### Computed substitution energy and distance to the site's neighbours of selected point defects in crystals that contain phosphorus

For 9 point defects in crystals that contain phosphorus, the substitution energy and distance to the site's neighbours were calculated with UPET 0.3.1 at the PET-MAD-S 1.6 level. The results are given in the table.

```
crystal     crystal structure                      defect  substitution energy (eV)  mean distance to neighbours (Å)
In6SbP5                    Pm  Pb-doped, cell of 24 atoms                     1.360                           2.6817
Ga3SbAsP                 P3m1  Bi-doped, cell of 24 atoms                     0.654                           2.6414
ZrRuP                    Pnma   S-doped, cell of 24 atoms                     0.660                           2.6248
MoP2                   Cmc2_1  Pt-doped, cell of 36 atoms                     1.863                           2.5743
AlP                 NiAs type  Ge-doped, cell of 72 atoms                     1.671                           2.5392
InPt5P                 P4/mmm  Ga-doped, cell of 28 atoms                     0.120                           2.5084
Zn2Si2As3P                 C2   S-doped, cell of 32 atoms                     0.141                           2.4335
Al2AsP                     Cm  Ge-doped, cell of 48 atoms                     2.138                           2.3915
HgP4                   P2_1/c  Si-doped, cell of 30 atoms                     0.316                           2.2486
```

From the values obtained, no clear connection between the substitution energy and the distance to the site's neighbours is found. All defects are neutral. Their energies are given for atoms exchanged with the pure elements.